# Computed Young's modulus and elastic constant C13 of crystals that contain phosphorus

The values in this table are Young's modulus and elastic constant C13 for 16 crystals that contain phosphorus, calculated in GPAW at the r2SCAN+D3(BJ) level.

```json
[
  {"crystal": "InP", "structure": "wurtzite", "Young's modulus (GPa)": 89, "C13 (GPa)": 39},
  {"crystal": "Al3As2P", "structure": "P3m1", "Young's modulus (GPa)": 119, "C13 (GPa)": 42},
  {"crystal": "GaP", "structure": "wurtzite", "Young's modulus (GPa)": 140, "C13 (GPa)": 41},
  {"crystal": "AlGaInP3", "structure": "P3m1", "Young's modulus (GPa)": 116, "C13 (GPa)": 45},
  {"crystal": "NaSnP", "structure": "P6_3mc", "Young's modulus (GPa)": 59, "C13 (GPa)": 18},
  {"crystal": "BP", "structure": "wurtzite", "Young's modulus (GPa)": 396, "C13 (GPa)": 21},
  {"crystal": "AlBP2", "structure": "R3m", "Young's modulus (GPa)": 191, "C13 (GPa)": 52},
  {"crystal": "AlP", "structure": "wurtzite", "Young's modulus (GPa)": 127, "C13 (GPa)": 46},
  {"crystal": "AlGa2P3", "structure": "I-4m2", "Young's modulus (GPa)": 137, "C13 (GPa)": 68},
  {"crystal": "GaAlP2", "structure": "P-4m2", "Young's modulus (GPa)": 135, "C13 (GPa)": 68},
  {"crystal": "NaHgP", "structure": "P6_3mc", "Young's modulus (GPa)": 39, "C13 (GPa)": 7},
  {"crystal": "Al3BAs2P2", "structure": "P3m1", "Young's modulus (GPa)": 134, "C13 (GPa)": 45},
  {"crystal": "PCl3", "structure": "P6_3", "Young's modulus (GPa)": 10, "C13 (GPa)": 7},
  {"crystal": "PBr3", "structure": "P6_3", "Young's modulus (GPa)": 10, "C13 (GPa)": 6},
  {"crystal": "PI3", "structure": "P6_3", "Young's modulus (GPa)": 13, "C13 (GPa)": 5},
  {"crystal": "GaBP2", "structure": "P-4m2", "Young's modulus (GPa)": 215, "C13 (GPa)": 76}
]
```

GaBP2 has the highest elastic constant C13, at 76 GPa, while PI3 has the lowest, at 5 GPa. In most cases, a crystal whose Young's modulus is higher also has an elastic constant C13 that is higher. BP goes against this. Its Young's modulus is higher than that of AlP (396 GPa against 127 GPa), yet its elastic constant C13 is lower (21 GPa against 46 GPa). Splitting the table helps here: the 5 crystals that contain gallium average 60 GPa in elastic constant C13, the others 26 GPa.